# Lattice parameter a and band gap for crystals of space group I-4 that contain arsenic: calculated values

Below, the lattice parameter a and band gap are listed for 8 crystals of space group I-4 that contain arsenic. These values were obtained from calculations with HSE06 in VASP.

```
crystal	a (Å)	band gap (eV)
ZnAgAsO4	5.0464	2.813
Be2SiGeAs4	5.3558	1.279
Be2SiSnAs4	5.4594	1.348
BeCdGe2As4	5.6553	1.046
ZnCdSi2As4	5.7626	1.710
GaInCdSiAs4	5.9026	1.140
MgHgGe2As4	5.9542	0.669
MgHgSn2As4	6.1121	0.434
```

The lattice parameter a and the band gap broadly run in opposite directions: the crystals with a larger lattice parameter a mostly have a smaller band gap. This does not hold for ZnCdSi2As4 and Be2SiGeAs4. The lattice parameter a of ZnCdSi2As4 is larger (5.7626 Å against 5.3558 Å), but its band gap is larger, at 1.710 eV against 1.279 eV. The lattice parameter a ranges from 5.0464 Å for ZnAgAsO4 to 6.1121 Å for MgHgSn2As4.